The table below gives the calculated maximum zone-centre phonon frequency without LO shift, mean nearest-neighbour distance and minimum optical phonon frequency of 15 crystals that contain oxygen, obtained with PET-MAD-S 1.6 in UPET. Note on the columns: the mean atomic mass is taken from the formula, not calculated.

```
crystal                    max. phonon at Γ, no LO shift (cm⁻¹)  mean nearest-neighbour distance (Å)  mean atomic mass (u)  min. optical phonon at Γ (cm⁻¹)
ZnO2 (Pa-3)                                               880.5                                1.690                  32.5                           129.22
MgZn2O3 (P3m1)                                            602.5                                1.968                  33.8                            81.79
HfSiGe2O8 (Immm)                                          898.4                                1.846                  40.0                          -179.85
HfSiO4 (F-43m)                                           1064.8                                1.668                  45.1                           -35.39
HfSiO4 (I4_1/amd)                                         999.8                                1.705                  45.1                           135.90
Ta2NbPO10 (Amm2)                                         1071.1                                1.758                  46.1                          -360.07
CrW2O9 (Cmmm)                                             920.7                                1.848                  47.0                          -684.57
Sr3Te2O9 (R-3c)                                           759.6                                2.089                  47.3                           -96.08
CdO2 (Pa-3)                                               903.0                                1.752                  48.1                            85.93
NaTaO3 (cubic perovskite)                                 562.7                                2.137                  50.4                           -71.55
SrW6O18 (P6/mmm)                                          927.9                                1.928                  59.1                          -122.28
PbTiO3 (P4mm)                                             703.3                                1.985                  60.6                            94.26
PbZrO3 (Amm2)                                             557.1                                2.098                  69.3                           -70.83
TaWO4 (Cmmm)                                              737.4                                1.988                  71.5                           118.43
HgO2 (Pa-3)                                               866.4                                1.766                  77.5                            45.85
```

- The highest minimum optical phonon frequency belongs to HfSiO4 (I4_1/amd) (135.90 cm⁻¹), the lowest minimum optical phonon frequency to CrW2O9 (-684.57 cm⁻¹).
- Knowing the mean nearest-neighbour distance of a crystal here says little about its minimum optical phonon frequency.
- The mean minimum optical phonon frequency is -229.47 cm⁻¹ for the 3 crystals that contain tungsten and -20.07 cm⁻¹ for the others.
- The mean nearest-neighbour distance hardly separates Ta2NbPO10 (1.758 Å) from CdO2 (1.752 Å), yet their minimum optical phonon frequencies are -360.07 cm⁻¹ and 85.93 cm⁻¹.

Where a phonon frequency in the table is negative, it should be read as imaginary, so the structure is not stable in this form.